Computed minimum direct gaps for a set of crystals that contain oxygen

This section turns to 10 crystals that contain oxygen, whose minimum direct gaps were computed with LDA as implemented in Quantum ESPRESSO 7.5 and are listed in the table that follows. The crystal structures used in these calculations had previously been relaxed with PBE. The column of mean atomic masses stands apart from the rest, as these values follow from the formula rather than from the calculations.

| crystal | mean atomic mass (u) | minimum direct gap (eV) |
|---|---|---|
| SiO2 (P2_13) | 20.0 | 5.416 |
| SiO2 (P4_12_12) | 20.0 | 5.312 |
| YScSi2O7 (C2) | 27.5 | 4.688 |
| InBO3 (R-3c) | 34.7 | 2.909 |
| LaBO3 (P2_1/m) | 39.5 | 4.316 |
| BaSrTi2O6 (Cm) | 41.7 | 2.554 |
| LaAlO3 (R-3c) | 42.8 | 4.019 |
| Y2GeSnO7 (Cm) | 43.7 | 3.227 |
| Ba2TiSnO6 (Fm-3m) | 53.7 | 2.591 |
| Ba2HfTiO6 (Fm-3m) | 59.7 | 2.335 |

The mean atomic mass and the minimum direct gap tend to run in opposite directions here: a higher mean atomic mass usually goes together with a smaller minimum direct gap. The comparison between LaAlO3 and InBO3 does not fit this picture. The mean atomic mass of LaAlO3 is 42.8 u, higher than the 34.7 u of InBO3, but the minimum direct gap of LaAlO3 is larger, at 4.019 eV compared with 2.909 eV. A further exception is found for Y2GeSnO7 and BaSrTi2O6. Of the two, Y2GeSnO7 has the higher mean atomic mass (43.7 u against 41.7 u), yet its minimum direct gap of 3.227 eV is larger than the 2.554 eV of BaSrTi2O6. Within this set, SiO2 (P2_13) has the largest minimum direct gap, at 5.416 eV, whereas Ba2HfTiO6 has the smallest minimum direct gap, at 2.335 eV.